Table of work function and density of states near the Fermi level for films with (100) faces

This table holds 10 films with (100) faces. Its columns give the work function and density of states near the Fermi level. All values came from r2SCAN+rVV10 calculations in VASP 6.6.1. We did not relax the structures here. That had been done earlier with r2SCAN.

| crystal | crystal structure | film | work function (eV) | DOS within 0.2 eV of the Fermi level (states/eV per atom) |
|---|---|---|---|---|
| WGe2(100) | I4/mmm | 6.6 Å | 4.975 | 0.73 |
| MgSc2Ga2(100) | P4/mbm | 10.8 Å | 3.633 | 0.82 |
| HfSi(100) | Pnma | 6.8 Å | 2.861 | 0.42 |
| SrPd2Ge2(100) | I4/mmm | 6.6 Å | 3.695 | 0.50 |
| ThSb2(100) | P4/nmm | 8.7 Å | 4.960 | 0.61 |
| RuC2(100) | Pmmn | 3.8 Å | 4.808 | 0.79 |
| WMo2(100) | Fmmm | 7.8 Å | 4.222 | 0.89 |
| AlNi(100) | C2/m | 21.4 Å | 4.611 | 0.54 |
| NiPtGe2(100) | Pmn2_1 | 5.4 Å | 4.704 | 0.52 |
| TiAl(100) | P4/nmm | 8.4 Å | 3.872 | 0.92 |

No clear pattern connected work function with density of states near the Fermi level among these crystals. By work function, MgSc2Ga2(100) and SrPd2Ge2(100) were almost twins, with 3.633 eV and 3.695 eV. By density of states near the Fermi level they were not, with 0.82 states/eV per atom and 0.50 states/eV per atom. The largest work function belonged to WGe2(100). It came to 4.975 eV. The smallest belonged to HfSi(100), at 2.861 eV.